# Table of formation energy and volume per atom for crystals of space group P6_3/mmc

For 15 crystals of space group P6_3/mmc, the formation energy and volume per atom were calculated with PBEsol using VASP 6.6.1, and the results are collected below.

```
crystal  formation energy (eV/atom)  volume per atom (Å³)
SmAgO2                      −2.0664                 17.10
Zr3CN2                      −1.5309                 12.13
GdScIn                      −0.3835                 25.21
La2Hg                       −0.3476                 29.78
LuOs2                       −0.3440                 17.03
TiMn2                       −0.3299                 12.16
Rb3Bi                       −0.2674                 47.78
PbTe                        −0.2361                 41.49
Ru3Mo                       −0.0592                 13.72
Co2Mo                       −0.0270                 11.53
NbCr2                       −0.0187                 13.50
RuSi                         0.0008                 16.60
HgTe                         0.0049                 33.76
MgNb2                        0.3672                 17.83
MoC2                         0.8990                  8.75
```

No clear link between the volume per atom and the formation energy shows up in these results.